# The electron affinity and minimum direct gap of films that contain tin

Here we look at 11 films that contain tin. For each one, the table gives the electron affinity and minimum direct gap as calculated with TPSS using VASP. Before these calculations, the crystal structures had been relaxed with PBEsol.

```
crystal	crystal structure	film	electron affinity (eV)	minimum direct gap (eV)
Mg2SiSnN4(100)	I-4	11.8 Å	5.0	0.26
Ge4SnTe4Se(11-20)	R3m	8.4 Å	4.0	0.73
SnSiO4(100)	Pmn2_1	7.4 Å	5.7	0.76
SiSn(0001)	P6_3/mmc	6.9 Å, H-capped	3.9	0.81
GeSnO4(100)	Cmmm	12.9 Å	7.1	0.97
GeSnTeSe(110)	P4mm	5.9 Å	3.3	0.98
SnPbSeS(11-20)	R3m	8.4 Å	3.4	1.11
BaSn2PbS4(010)	–	12 Å, Pb at the surface	3.0	1.93
BaSnS2(010)	–	12 Å, Ba at the surface	1.8	1.99
Ba2SnO4(001)	–	13 Å, Ba at the surface	1.1	2.70
BaSnPbO4(001)	–	13 Å, Pb at the surface	2.7	2.92
```

- One trend stands out: when the minimum direct gap is larger, the electron affinity is in most cases smaller.
- Not every pair follows it. Compare GeSnO4(100) and Ge4SnTe4Se(11-20): the minimum direct gap of GeSnO4(100) is 0.97 eV, that of Ge4SnTe4Se(11-20) is 0.73 eV, but for the electron affinity we find 7.1 eV for GeSnO4(100) and 4.0 eV for Ge4SnTe4Se(11-20), so the electron affinity of GeSnO4(100) is larger.
- Here is another way to group the data. Taking only the 4 crystals that contain barium, the mean minimum direct gap is 2.38 eV. All the others give 0.80 eV.
- Among these crystals, BaSnPbO4(001) has the largest minimum direct gap (2.92 eV). The smallest value, 0.26 eV, is found for Mg2SiSnN4(100).
- Compare GeSnO4(100) and GeSnTeSe(110): their minimum direct gap is nearly the same (0.97 eV and 0.98 eV), but their electron affinity differs clearly (7.1 eV and 3.3 eV).